In this experiment 11 crystals of three elements were calculated with PBE in VASP, and their maximum zone-centre phonon frequency without LO shift, density of states near the Fermi level and minimum optical phonon frequency are set out below.

| crystal | structure | max. phonon at Γ, no LO shift (cm⁻¹) | DOS within 0.2 eV of the Fermi level (states/eV per atom) | min. optical phonon at Γ (cm⁻¹) |
|---|---|---|---|---|
| TiFeSn | half-Heusler | 233.1 | 0.991 | 200 |
| TaNbP2 | Imm2 | 389.8 | 0.184 | 157 |
| TaWN2 | Pmm2 | 584.8 | 0.404 | 133 |
| ZrW2Mo | P2/m | 253.9 | 0.790 | 131 |
| AlNi2As | Pmc2_1 | 339.4 | 0.382 | 108 |
| AlNiCu | P3m1 | 331.8 | 0.549 | 105 |
| NiPdSi4 | P4/mmm | 345.2 | 0.333 | 98 |
| Hf2SiGe | Pmmm | 304.7 | 0.452 | 73 |
| AlInNi2 | P4/mmm | 256.9 | 0.447 | 59 |
| HfBrCl | P4/nmm | 242.5 | 1.236 | -72 |
| Al2SeO2 | I4/mmm | 702.0 | 0.142 | -104 |

No crystal in the table exceeds Al2SeO2 in maximum zone-centre phonon frequency without LO shift (702.0 cm⁻¹), and none falls below TiFeSn (233.1 cm⁻¹). Sorting the table by density of states near the Fermi level shows the maximum zone-centre phonon frequency without LO shift decreasing for the most part. The tendency fails for TaWN2 relative to NiPdSi4: the density of states near the Fermi level is higher for TaWN2 (0.404 states/eV per atom, as against 0.333 states/eV per atom), whereas the maximum zone-centre phonon frequency without LO shift is higher (584.8 cm⁻¹, as against 345.2 cm⁻¹).

Any negative phonon frequency in the table is to be read as an imaginary frequency. It indicates that the structure is unstable in this form.